The table lists the ionisation energy, band gap and effective hole mass of 6 single layers, calculated with HSE06 in the unnamed plane-wave code. The crystal structures had been relaxed with r2SCAN+rVV10 before these calculations.

```
crystal   ionisation energy (eV)  band gap (eV)  hole mass (mₑ)
Ag2WSe4                      5.6          1.871            0.44
PbO                          5.2          3.343            1.48
ScInTe3                      5.6          1.266            0.23
CoMoTeO6                     7.9          3.388            4.52
WMoTe4                       5.1          1.490            0.47
PdN2O6                       8.3          3.653            2.76
```

The effective hole mass generally follows the band gap. A larger band gap usually comes with a larger effective hole mass, though not in every case. One counterexample is Ag2WSe4, whose band gap of 1.871 eV is larger than that of WMoTe4 (1.490 eV), although its effective hole mass, 0.44 mₑ, is smaller than the 0.47 mₑ of WMoTe4. Grouping the table shows a mean effective hole mass of 2.92 mₑ among the 3 crystals that contain oxygen and of 0.38 mₑ among the remainder.